Calculated values of density, mean nearest-neighbour distance and maximum atomic spin moment for crystals that contain titanium

This table holds calculated values, not measured ones: the density, mean nearest-neighbour distance and maximum atomic spin moment of 10 crystals that contain titanium, obtained with LDA in VASP. The column for mean atomic mass needs no calculation. It follows from the formula of each crystal.

| crystal | structure | mean atomic mass (u) | density (g/cm³) | mean nearest-neighbour distance (Å) | max. spin moment of an atom (μB) |
|---|---|---|---|---|---|
| TiBr2 | CdI2 type | 69.2 | 5.320 | 2.57 | 0.00 |
| RbTiSeS | Pmm2 | 61.1 | 3.414 | 2.54 | 0.72 |
| TiNiSn | Amm2 | 75.1 | 7.910 | 2.48 | 0.24 |
| Ti2Nb2MnFe7 | P3m1 | 60.6 | 8.537 | 2.42 | 0.47 |
| La2TiNiO6 | Fm-3m | 48.0 | 7.058 | 2.07 | 1.47 |
| TiCrPb2O6 | P4/mmm | 61.0 | 8.947 | 2.06 | 1.77 |
| TiCrN2 | P4/mmm | 32.0 | 6.090 | 2.05 | 2.04 |
| La2TiFeO6 | P4/mmm | 47.8 | 7.155 | 2.04 | 0.85 |
| LaScTiAlO6 | R3 | 35.5 | 5.346 | 1.97 | 0.71 |
| Hf2TiVO8 | Pmmm | 48.6 | 7.378 | 1.95 | 0.98 |

As a tendency, the mean nearest-neighbour distance and the mean atomic mass rise together in this table. Compare TiCrN2 with Hf2TiVO8. Although TiCrN2 has the larger mean nearest-neighbour distance, 2.05 Å against 1.95 Å, its mean atomic mass of 32.0 u is lower than that of Hf2TiVO8, 48.6 u. The mean nearest-neighbour distance ranges from 1.95 Å for Hf2TiVO8 to 2.57 Å for TiBr2.